Each row is one of 14 point defects in crystals that contain hafnium. The columns hold the density of states near the Fermi level and distance to the site's neighbours. We calculated them in VASP 6.6.1 with PBEsol.

| crystal | crystal structure | defect | DOS within 0.4 eV of the Fermi level (states/eV per atom) | mean distance to neighbours (Å) |
|---|---|---|---|---|
| HfZn2 | cubic Laves | 25% Ta | 0.87 | 2.992 |
| HfTeS | – | 8.33% Br, sheet | 0.24 | 2.778 |
| HfSnSe2S2 | – | 25% Sb, sheet | 0.15 | 2.657 |
| HfTiSi2 | Cm | 6.25% Ge | 0.35 | 2.647 |
| ZrHf2CN2 | P3m1 | Cl-doped, cell of 24 atoms | 0.29 | 2.479 |
| HfTiCN | Pm | 12.5% Cl | 0.32 | 2.456 |
| Hf2TiC3 | P2/m | 12.5% Sc | 0.17 | 2.320 |
| Zr2Hf2WC5 | R-3m | 20% N | 0.26 | 2.301 |
| Hf3CN2 | P-3m1 | 12.5% B | 0.23 | 2.288 |
| Hf4CN3 | Cmmm | 8.33% B | 0.23 | 2.278 |
| Hf4Nb2CN5 | P-3m1 | 5% O | 0.25 | 2.253 |
| Hf2TiN3 | I4/mmm | Nb-doped, cell of 30 atoms | 0.36 | 2.229 |
| Zr2HfTiN2 | Amm2 | C-doped, cell of 24 atoms | 0.53 | 2.220 |
| HfWO4 | P4/mmm | Nb-doped, cell of 24 atoms | 0.77 | 2.159 |

The largest distance to the site's neighbours belongs to HfZn2 with 25% Ta (2.992 Å). The smallest distance to the site's neighbours belongs to Nb-doped HfWO4 (2.159 Å). In this table, the distance to the site's neighbours and the density of states near the Fermi level show no clear relation. Among the crystals that contain nitrogen, 7 in all, the mean distance to the site's neighbours is 2.315 Å. Among the others it is 2.551 Å.